### Comparing gap between filled and empty levels and change in volume per atom across point defects in crystals that contain strontium

For 12 point defects in crystals that contain strontium, we worked out the gap between filled and empty levels and change in volume per atom. The method was r2SCAN, and the program was the unnamed code. The table shows the values.

```
crystal     crystal structure                      defect  gap between filled and empty levels (eV)  change in volume (%)
SrTiO3                   Amm2  Bi-doped, cell of 30 atoms                                       0.1                   6.1
SrCa4O5                  C2/m   P-doped, cell of 30 atoms                                       0.5                   5.2
Sr2NbAlO6               Fm-3m   S-doped, cell of 40 atoms                                       2.9                   3.9
SrZrO3                   Pnma   P-doped, cell of 40 atoms                                       0.9                   3.3
SrSnO3                   Imma                     4.17% S                                       2.1                   3.2
SrCuAs               P6_3/mmc                    6.25% Sn                                       0.0                   1.3
Sr2ScBiO6                 R-3  Ba-doped, cell of 40 atoms                                       2.6                   0.9
Sr4TaAlO8                C2/m                     6.25% N                                       1.3                   0.7
SrYCuSe3                 Cmcm                      25% Pd                                       0.0                   0.2
SrN6                     Fddd   O-doped, cell of 42 atoms                                       1.8                  -0.3
SrCl2                fluorite  Na-doped, cell of 48 atoms                                       0.0                  -0.4
SrHfTiPbO6               Pmm2  Ni-doped, cell of 40 atoms                                       0.6                  -3.8
```

The change in volume per atom is largest for Bi-doped SrTiO3, at 6.1 %. It is smallest for Ni-doped SrHfTiPbO6, at -3.8 %. The change in volume per atom does not tell us much about the gap between filled and empty levels in this table. There is no clear pattern.